Calculated values of band gap and lattice parameter a for 6 crystals of space group P-6m2 that contain bromine follow. Method: PBEsol. Program: SIESTA. The mean atomic mass is not calculated but follows from the formula.

| crystal | band gap (eV) | mean atomic mass (u) | a (Å) |
|---|---|---|---|
| Sc2BrNF2 | 1.6 | 36.97 | 3.711 |
| Y2BrNF2 | 2.4 | 51.62 | 3.933 |
| Co2PBr | 0.0 | 57.19 | 3.213 |
| La2BrNF2 | 1.5 | 68.29 | 4.172 |
| RbSn2AsBr2 | 0.0 | 92.94 | 4.233 |
| Tl3IBr2 | 1.8 | 149.97 | 4.544 |

Where the lattice parameter a is larger, the mean atomic mass is mostly higher as well. Against this, Sc2BrNF2 has a larger lattice parameter a than Co2PBr (3.711 Å against 3.213 Å) but a lower mean atomic mass (36.97 u against 57.19 u).